# Crystals of space group Cmmm that contain tin compared by density, band gap and volume per atom

Given: the density, band gap and volume per atom of 8 crystals of space group Cmmm that contain tin, as calculated with PBE in Quantum ESPRESSO.

| crystal | density (g/cm³) | band gap (eV) | volume per atom (Å³) |
|---|---|---|---|
| Hf3SnO8 | 9.81 | 2.11 | 11.0 |
| InAg2Sn | 8.65 | 0.00 | 21.6 |
| Fe3CoNi2Sn6 | 8.19 | 0.00 | 17.9 |
| HfSn3O8 | 7.23 | 1.61 | 12.7 |
| Ba3Ti2SnO9 | 6.28 | 2.26 | 13.6 |
| HfSnSe4 | 6.15 | 0.00 | 27.6 |
| FeSnF4 | 4.36 | 0.35 | 15.9 |
| Al3Sn | 4.19 | 0.00 | 19.8 |

Where the volume per atom is larger, the band gap tends to be smaller. An exception: Ba3Ti2SnO9 has a larger volume per atom than Hf3SnO8 (13.6 Å³ against 11.0 Å³), and still its band gap of 2.26 eV is larger than that of Hf3SnO8, 2.11 eV. The mean band gap is 1.99 eV among the 3 crystals that contain oxygen and 0.07 eV among the rest.